Change in volume per atom, distance to the site's neighbours and density of states near the Fermi level in a set of point defects in crystals that contain copper

The table lists 13 point defects in crystals that contain copper. For each, it gives the change in volume per atom, distance to the site's neighbours and density of states near the Fermi level. All values were calculated with r2SCAN in VASP.

| crystal | crystal structure | defect | change in volume (%) | mean distance to neighbours (Å) | DOS within 0.4 eV of the Fermi level (states/eV per atom) |
|---|---|---|---|---|---|
| MgCuSb | half-Heusler | 12.5% Ag | -0.2 | 2.68 | 0.143 |
| AlCu | NiAs type | 12.5% Au | 3.4 | 2.71 | 0.218 |
| Al2Cu | CdI2 type | 5.56% Zn | -0.3 | 2.74 | 0.259 |
| Cu3Sn | P6_3/mmc | 25% Pb | 2.1 | 2.79 | 0.276 |
| Al2CuAg | R3m | 25% Au | 2.4 | 2.79 | 0.287 |
| Cu3Pd | Cu3Au type | 16.7% Au | 6.6 | 2.66 | 0.301 |
| Mg6CuSb | Amm2 | 8.33% In | 0.0 | 3.11 | 0.307 |
| MgCuPI | Pmm2 | 25% Te | 4.6 | 2.68 | 0.334 |
| KCu4Se3 | P4/mmm | Ba-doped, cell of 32 atoms | -0.3 | 3.40 | 0.387 |
| CuPt | R-3m | 12.5% Ag | 0.7 | 2.70 | 0.421 |
| CuO | P4_2/mmc | 25% N | -1.4 | 1.90 | 0.436 |
| Al2Cu2Rh | R3m | 7.14% Si | -0.2 | 2.63 | 0.446 |
| CuS2 | Pa-3 | 6.25% Se | 1.2 | 2.16 | 0.484 |

Among these crystals, Cu3Pd with 16.7% Au has the largest change in volume per atom. CuO with 25% N has the smallest one. There is no clear trend between the change in volume per atom and the density of states near the Fermi level. High and low values are mixed.